Exercise: comparing maximum shift of a host atom, outward shift of the neighbours and defect formation energy across point defects in crystals that contain aluminium

Here we look at 7 point defects in crystals that contain aluminium. Their maximum shift of a host atom, outward shift of the neighbours and defect formation energy were calculated with MACE-MPA-0, using MACE 0.3.16, and are collected in the table.

```
crystal	crystal structure	defect	max. shift of a host atom (Å)	mean outward shift of neighbours (Å)	defect formation energy (eV)
AlIn3O6	R3	Al-on-In antisite (site 2 of 3), cell of 40 atoms	0.247	-0.2	-3.01
AlAg	R-3m	Ag vacancy, cell of 31 atoms	0.058	-0.1	0.50
MgAl2Cu	Cmcm	Mg vacancy, cell of 31 atoms	0.063	0.0	1.18
Sr5Al9	R-3m	Al vacancy (11-fold site), cell of 27 atoms	0.162	0.0	1.02
Al4Co3Ir	P4/mmm	Al-on-Co antisite (site 3 of 3), cell of 32 atoms	0.118	0.1	1.79
Y3Sc2AlN6	P3m1	N vacancy (site 5 of 6), cell of 35 atoms	0.166	0.1	3.02
AlGa3InN5	Cm	Ga vacancy (site 1 of 3), cell of 29 atoms	0.248	0.2	6.70
```

If we order the crystals by outward shift of the neighbours, the defect formation energy mostly increases along the list as well. In this set, no crystal has a defect formation energy above that of the Ga vacancy in AlGa3InN5 (6.70 eV), and none has one below that of the Al-on-In antisite in AlIn3O6 (-3.01 eV). Each defect is neutral, and its energy is taken relative to the pure elements with which atoms are exchanged.